# Calculated elastic constant C11, elastic constant C44, elastic constant C12 and electron mean free path at 300 K of crystals that contain niobium

Listed below are 8 crystals that contain niobium with their elastic constant C11, elastic constant C44, elastic constant C12 and electron mean free path at 300 K, all calculated with PBEsol using the unnamed plane-wave code.

```
crystal,structure,C11 (GPa),C44 (GPa),C12 (GPa),electron mean free path at 300 K (nm)
Ti2TaNbC4,P4/mmm,589.33,192,200.5,6.9
TiNbAl2,I4/mmm,170.04,122,139.3,5.3
Nb2Al3Ni,P6_3/mmc,316.78,112,70.6,14.5
NbGe2,P6_222,298.70,110,75.1,4.1
HfNbN,P3m1,406.09,109,143.3,10.2
NbRuMoC,P-6m2,466.46,86,162.9,2.9
Nb3Sb,Pm-3n,335.92,77,113.2,5.9
TaNbW2,F-43m,398.59,66,186.9,11.9
```

The table shows no clear relation between the elastic constant C44 and the elastic constant C11. Among these crystals, the elastic constant C44 is highest for Ti2TaNbC4 (192 GPa) and lowest for TaNbW2 (66 GPa).